All 10 crystals that contain oxygen in the table were run with LDA in Quantum ESPRESSO 7.5, and the columns give minimum optical phonon frequency and birefringence.

| crystal | structure | min. optical phonon at Γ (cm⁻¹) | birefringence, extraordinary less ordinary index |
|---|---|---|---|
| SnO2 | Fd-3m | −126 | 0.0000 |
| Mg5ZnO6 | P-3m1 | 102 | −0.0138 |
| AlAgO2 | R-3m | −74 | 0.2392 |
| GeO2 | Fd-3m | −153 | 0.0000 |
| LiNbO3 | R3c | 152 | −0.0131 |
| Li3ClO | Pm-3m | 159 | 0.0000 |
| Ca5ZnO6 | P-3m1 | 69 | −0.0265 |
| BaSrTi2O6 | Fm-3m | −85 | 0.0000 |
| Na3ClO | Pm-3m | 79 | 0.0000 |
| KNbO3 | P4mm | −92 | −0.1411 |

The highest birefringence in the table belongs to AlAgO2 at 0.2392, and the lowest to KNbO3 at -0.1411. There's no obvious connection between birefringence and minimum optical phonon frequency in these numbers. In the table above, any negative phonon frequency should be read as an imaginary one. That tells you the structure is not stable as it stands.